## Calculated maximum gap near the Fermi level and distance to the site's neighbours of point defects in crystals that contain selenium

This table holds the maximum gap near the Fermi level and distance to the site's neighbours that I calculated for 6 point defects in crystals that contain selenium. The calculations were done with r2SCAN in GPAW.

```
crystal     crystal structure                                         defect  max. gap near the Fermi level (eV)  mean distance to neighbours (Å)
SnSe2O6                  Pa-3                     Ge-doped, cell of 36 atoms                                3.81                           1.8933
VCu3Se4                 P-43m                                         25% As                                0.89                           2.3682
ZnAl2Se4                  I-4                                         25% Ge                                1.10                           2.5369
GaSe                        –               I-doped, sheet, cell of 36 atoms                                2.23                           2.8075
ZnCu2GeSe4              I-42m                                         25% Pb                                0.27                           2.8715
PbSe                   I4/mmm  25% Au, +1% biaxial strain in the (001) plane                                0.63                           3.0735
```

In most cases a larger distance to the site's neighbours goes along with a smaller maximum gap near the Fermi level. This does not hold for I-doped GaSe and VCu3Se4 with 25% As. Although I-doped GaSe has the larger distance to the site's neighbours (2.8075 Å against 2.3682 Å), its maximum gap near the Fermi level of 2.23 eV is larger than that of VCu3Se4 with 25% As, 0.89 eV. Of all the crystals, Ge-doped SnSe2O6 has the largest maximum gap near the Fermi level, at 3.81 eV, and ZnCu2GeSe4 with 25% Pb has the smallest, at 0.27 eV.